**Change in volume per atom, maximum atomic spin moment and gap between filled and empty levels across a set of vanadium-doped crystals**

The unnamed code was used with r2SCAN to calculate change in volume per atom, maximum atomic spin moment and gap between filled and empty levels. The calculations cover 16 vanadium-doped crystals. The table below gives the results.

| crystal | crystal structure | defect | change in volume (%) | max. spin moment of an atom (μB) | gap between filled and empty levels (eV) |
|---|---|---|---|---|---|
| GaCuSe2 | I-42d | V-doped, cell of 40 atoms | 1.4 | 2.785 | 0.0 |
| CdTe | P3_121 | V-doped, cell of 24 atoms | −2.9 | 2.760 | 0.8 |
| PbSe | rock salt | V-doped, cell of 32 atoms | −1.8 | 2.732 | 0.3 |
| ZnAg2GeTe4 | I-4 | V-doped, cell of 32 atoms | −0.3 | 1.718 | 0.0 |
| Ni3TeO6 | R3 | V-doped, cell of 40 atoms | −2.2 | 1.646 | 0.0 |
| Zr2HfTiO8 | I-42m | V-doped, cell of 60 atoms | −1.2 | 0.927 | 1.4 |
| HfO2 | P4_2/nmc | V-doped, cell of 48 atoms | 0.3 | 0.818 | 0.8 |
| MgSiN2 | Pna2_1 | V-doped, cell of 32 atoms | 1.8 | 0.810 | 0.8 |
| HfTi3O8 | Immm | V-doped, cell of 36 atoms | −0.5 | 0.791 | 0.4 |
| TiZnO3 | R-3 | V-doped, cell of 40 atoms | −0.4 | 0.780 | 0.0 |
| Zr3HfO8 | Pmm2 | V-doped, cell of 24 atoms | −0.8 | 0.758 | 0.6 |
| PbTiO3 | P4mm | V-doped, cell of 40 atoms | 0.3 | 0.751 | 1.2 |
| Ba2ZrTiO6 | Pmm2 | V-doped, cell of 40 atoms | −0.3 | 0.747 | 0.9 |
| ZrTiPb2O6 | P4mm | V-doped, cell of 40 atoms | −0.4 | 0.698 | 1.3 |
| AgMo2BiO8 | I-4 | V-doped, cell of 24 atoms | −2.8 | 0.238 | 0.0 |
| MgZnW2O8 | P2 | V-doped, cell of 48 atoms | −0.7 | 0.218 | 0.0 |

The gap between filled and empty levels does not follow the change in volume per atom in any clear way here. For V-doped MgSiN2, the change in volume per atom is 1.8 %. No other crystal in the table reaches this value. At the other end, V-doped CdTe has the smallest change in volume per atom, −2.9 %.